Below you'll find 19 crystals of two elements with their density and volume per atom. These are calculated values. The method was PBE, run in VASP 6.6.1.

```
crystal	density (g/cm³)	volume per atom (Å³)
ZrH5 (R-3m)	3.42	7.8
NiC6 (P1)	3.74	8.3
SiC (P6_222)	3.44	9.7
Si6C (Pm-3m)	2.86	14.9
Zn2S (CdI2 type)	5.28	17.1
Si7N (P6_3mc)	2.53	17.2
MoGe5 (P4/mmm)	6.97	18.2
SnP4 (I4/m)	3.93	20.5
Si7P (P-3m1)	2.21	21.3
VGe3 (P6/mmm)	5.18	21.6
DyW2 (F-43m)	13.20	22.2
BeSe (P6_3/mmc)	3.27	22.3
SrCo2 (I4/mmm)	5.01	22.7
PtS2 (P4_2/nnm)	6.13	23.4
PtSb2 (P4/nmm)	10.23	23.7
Mg2Cl (Pnnm)	1.96	23.7
CsBe3 (Cu3Au type)	2.67	24.9
In2S (P-6m2)	4.26	34.0
Cs2Br3 (R-3c)	2.85	58.9
```

For volume per atom, Cs2Br3 is at the top with 58.9 Å³. ZrH5 is at the bottom with 7.8 Å³. There is no clear link between volume per atom and density among these crystals. The density of a crystal is its mean atomic mass divided by its volume per atom. With u and Å³ as units, the ratio times 1.6605 is in g/cm³. DyW2 has a volume per atom of 22.2 Å³ and BeSe one of 22.3 Å³, nearly the same. The density is 13.20 g/cm³ for DyW2 but 3.27 g/cm³ for BeSe. Split the table by whether the crystals contain carbon. The 3 that do average 11.0 Å³ in volume per atom, the others 23.7 Å³.